## Selected point defects in crystals that contain strontium and their calculated change in volume per atom and maximum gap near the Fermi level

This table gives calculated values of the change in volume per atom and maximum gap near the Fermi level for 6 point defects in crystals that contain strontium. The calculations used r2SCAN and were carried out in GPAW 26.7.0.

```
crystal    crystal structure                      defect  change in volume (%)  max. gap near the Fermi level (eV)
SrCa3F8                Pm-3m                     12.5% O                  1.36                                4.52
SrCl2               fluorite                    12.5% Se                  2.37                                4.24
BaSrZr2O6               Imm2                     16.7% F                  2.30                                4.13
SrLiSb                  Pnma  Te-doped, cell of 24 atoms                 -0.10                                1.13
SrGaSiH                 P3m1  Al-doped, cell of 36 atoms                  0.17                                0.74
SrCd2As2               P-3m1  Ca-doped, cell of 30 atoms                 -1.02                                0.67
```

In general, the change in volume per atom tends to be larger where the maximum gap near the Fermi level is larger. A counterexample is provided by SrCa3F8 with 12.5% O and SrCl2 with 12.5% Se. With a maximum gap near the Fermi level of 4.52 eV, SrCa3F8 with 12.5% O exceeds the 4.24 eV of SrCl2 with 12.5% Se in this respect, yet its change in volume per atom is smaller: 1.36 %, as opposed to 2.37 % for SrCl2 with 12.5% Se. The largest maximum gap near the Fermi level in the table belongs to SrCa3F8 with 12.5% O, with 4.52 eV. The smallest maximum gap near the Fermi level is that of Ca-doped SrCd2As2, with 0.67 eV.